# Results for crystals of space group P31m: shear modulus and Poisson's ratio

Below are calculated values of the shear modulus and Poisson's ratio for 15 crystals of space group P31m. The method is MACE-MPA-0, and the program is MACE 0.3.16.

| crystal | shear modulus (GPa) | Poisson's ratio |
|---|---|---|
| Al5GaN6 | 108.3 | 0.25 |
| AlGa5N6 | 102.5 | 0.23 |
| Al5InN6 | 99.2 | 0.26 |
| Al3Ga2InN6 | 97.5 | 0.26 |
| B6As2PN3 | 88.6 | 0.30 |
| Ga6PN5 | 70.5 | 0.24 |
| Al3Ga2InP6 | 41.7 | 0.29 |
| SiGe8Sn3 | 31.2 | 0.28 |
| Al3Ga2InAs6 | 30.1 | 0.31 |
| AlGa3In2Sb6 | 23.0 | 0.29 |
| Zn6Cd6TeSe2S9 | 19.9 | 0.33 |
| Mg3Zn2CdSe6 | 18.7 | 0.33 |
| Mg6TeSe5 | 16.9 | 0.33 |
| NiBi2 | 13.9 | 0.36 |
| Mg3Si2GeAs6 | 13.0 | 0.36 |

In most cases, a higher Poisson's ratio goes with a lower shear modulus. B6As2PN3 does not fit the pattern when set beside SiGe8Sn3. Its Poisson's ratio is higher (0.30 against 0.28). Its shear modulus is higher (88.6 GPa against 31.2 GPa). The shear modulus ranges from 13.0 GPa for Mg3Si2GeAs6 to 108.3 GPa for Al5GaN6.